Listed here are 7 crystals of space group Pmm2 that contain antimony together with their band gaps, as calculated in Elk at the PBE level. No calculation is needed for the mean atomic mass, which is determined by the formula.

\begin{tabular}{lrr}
\hline
crystal & band gap (eV) & mean atomic mass (u) \\
\hline
Al3InSb2As2 & 0.399 & 73.6 \\
AlIn3Sb4 & 0.000 & 107.3 \\
GaInSbAs & 0.000 & 95.3 \\
AlIn3Sb3N & 0.000 & 93.8 \\
Al3InSb2P2 & 0.424 & 62.7 \\
Al3InSb2AsP & 0.475 & 68.1 \\
Al2In2SbAs2P & 0.385 & 73.3 \\
\hline
\end{tabular}

Averaged over the 3 crystals that contain phosphorus, the band gap is 0.428 eV, compared with 0.100 eV for the others. As a rule, though not always, a larger band gap comes with a lower mean atomic mass. Al3InSb2As2 does not follow this pattern: its band gap is larger than that of Al2In2SbAs2P (0.399 eV against 0.385 eV), yet its mean atomic mass is higher (73.6 u against 73.3 u).